Minimum direct gaps of crystals that contain yttrium

Quantum ESPRESSO calculations with PBE gave the minimum direct gaps of the 7 crystals that contain yttrium in the table. The mean atomic mass follows directly from each formula and is not an output of the calculations.

| crystal | structure | minimum direct gap (eV) | mean atomic mass (u) |
|---|---|---|---|
| Y2ScAlN4 | I4/mmm | 0.48 | 38.2 |
| YIn3N4 | C2/m | 0.72 | 61.2 |
| YAl2InN4 | Cmmm | 1.25 | 39.2 |
| Y2ScAlN4 | Pmm2 | 1.39 | 38.2 |
| Y2AlIn2N5 | Imm2 | 1.46 | 50.4 |
| Y3Al2GaO9 | P-3m1 | 3.14 | 35.6 |
| LuYSi2O7 | C2 | 4.89 | 39.3 |

The minimum direct gap ranges from 0.48 eV for Y2ScAlN4 (I4/mmm) to 4.89 eV for LuYSi2O7. No consistent trend links mean atomic mass and minimum direct gap in these data. Averaged over the 3 crystals that contain indium, the minimum direct gap is 1.14 eV, against 2.48 eV for the rest.